## Linear thermal expansion coefficient at 300 K and band gap of crystals of space group R3 that contain germanium

The table below lists the linear thermal expansion coefficient at 300 K and band gap of 11 crystals of space group R3 that contain germanium, all calculated with PBEsol in VASP.

```
crystal        linear thermal expansion at 300 K (×10⁻⁶/K)  band gap (eV)
Ca3Ga3GeSn2H3                                        16.87           0.34
Ni4Si3Ge                                             13.59           0.00
MgCdGe2O6                                             7.89           2.48
Sr3Ga3Si2GeH3                                        13.76           0.30
Co4Si3Ge                                              9.01           0.00
Ba3Al3SiGe2H3                                        12.20           0.65
Mg2SiGeO6                                             7.03           4.66
Ru4Si3Ge                                              5.72           0.18
Ca3Ga3Ge2SnH3                                        16.38           0.35
Sr3Ga3SiGe2H3                                        14.10           0.33
Ba3Al3Si2GeH3                                        11.80           0.65
```

No clear trend links the linear thermal expansion coefficient at 300 K to the band gap among the entries listed.

The band gaps from PBEsol are, as a rule, smaller than measured band gaps.